Maximum atomic spin moment and density of states near the Fermi level of point defects in crystals that contain iron

Let me start with what is in the table: 17 point defects in crystals that contain iron and their maximum atomic spin moment and density of states near the Fermi level, each value from a VASP calculation with r2SCAN. These calculations start from structures relaxed earlier with another method, namely PBEsol.

| crystal | crystal structure | defect | max. spin moment of an atom (μB) | DOS within 0.4 eV of the Fermi level (states/eV per atom) |
|---|---|---|---|---|
| TaFe2 | cubic Laves | Nb-doped, cell of 24 atoms | 2.16 | 0.96 |
| NbFe2 | P6_3/mmc | 25% Hf | 2.33 | 0.89 |
| FePd | NiAs type | Fe vacancy, cell of 35 atoms | 3.18 | 0.84 |
| Fe2As | P4/nmm | Zn-doped, cell of 24 atoms | 2.76 | 0.77 |
| Fe2CoNi | P4/mmm | 25% Ga | 2.77 | 0.73 |
| Fe | bcc | Ge-doped, cell of 32 atoms | 2.62 | 0.71 |
| FePd3 | Cu3Au type | Mn-doped, cell of 32 atoms | 4.06 | 0.69 |
| ScFe2 | P6_3/mmc | 12.5% Cu | 2.35 | 0.67 |
| Fe11Si5 | Pm-3m | Co-doped, cell of 32 atoms | 2.81 | 0.65 |
| FeCo2B | Pnma | 25% Mn | 3.20 | 0.61 |
| Fe3Sn | P6_3/mmc | Fe-on-Sn antisite, cell of 24 atoms | 3.06 | 0.60 |
| FeBi2 | I4/mcm | Cd-doped, cell of 24 atoms | 2.82 | 0.60 |
| AlGaFe3 | R-3m | 25% Cd | 2.43 | 0.58 |
| Fe3O4 | Fd-3m | Ni-doped, cell of 28 atoms | 4.07 | 0.56 |
| Fe5SiB2 | I4/mcm | Ga-doped, cell of 32 atoms | 2.49 | 0.55 |
| Fe3Ge | P6_3/mmc | Co-doped, cell of 24 atoms | 2.54 | 0.54 |
| FeB | Cmcm | 25% Cr | 2.05 | 0.44 |

Sorting these crystals by density of states near the Fermi level tells us nothing clear about their maximum atomic spin moment. Similar density of states near the Fermi level doesn't mean similar maximum atomic spin moment, as Ni-doped Fe3O4 (0.56 states/eV per atom) and Ga-doped Fe5SiB2 (0.55 states/eV per atom) show with a maximum atomic spin moment of 4.07 μB and 2.49 μB respectively.